Using UPET with PET-OMat-S, I obtained mean nearest-neighbour distance and minimum optical phonon frequency for 18 crystals of space group Pm. These are listed in the table. The mean atomic mass is given by the formula and was not part of the calculations.

```
crystal	mean nearest-neighbour distance (Å)	mean atomic mass (u)	min. optical phonon at Γ (cm⁻¹)
Ga2Cd3Pt3	2.6374	133	32.8
NbSbTe5	2.6943	122	-82.2
Pt3RuSiGe3	2.4754	117	51.7
Cu3Au2PdSn2	2.7226	116	46.1
Ta2CrMoP4	2.4509	79	105.9
NiPd2IrSi4	2.3861	72	92.3
NiPd3Si3Ge	2.4106	67	93.3
NbIr2MoO8	2.0000	58	-79.7
Si3Pb3N8	1.8638	58	-55.0
Ti2NiWSi4	2.4186	56	105.5
NbV3Si3Ge	2.5508	50	98.0
ZrTi2NiSi4	2.4731	45	99.1
TiWO5	1.9001	45	-362.9
NbVRu2O8	1.9591	39	-95.3
Al5Co3	2.4363	39	80.0
HfTiV2O8	1.8389	38	22.9
ScAl2GaN4	1.9271	28	147.3
YAlB2N4	1.6259	24	67.8
```

No clear connection between the mean nearest-neighbour distance and the minimum optical phonon frequency shows up in these results. Of all the crystals, ScAl2GaN4 has the highest minimum optical phonon frequency, at 147.3 cm⁻¹, and TiWO5 has the lowest, at -362.9 cm⁻¹. Any frequency below zero in the following table stands for an imaginary phonon mode. When I find one, I conclude that the structure is not stable in this form.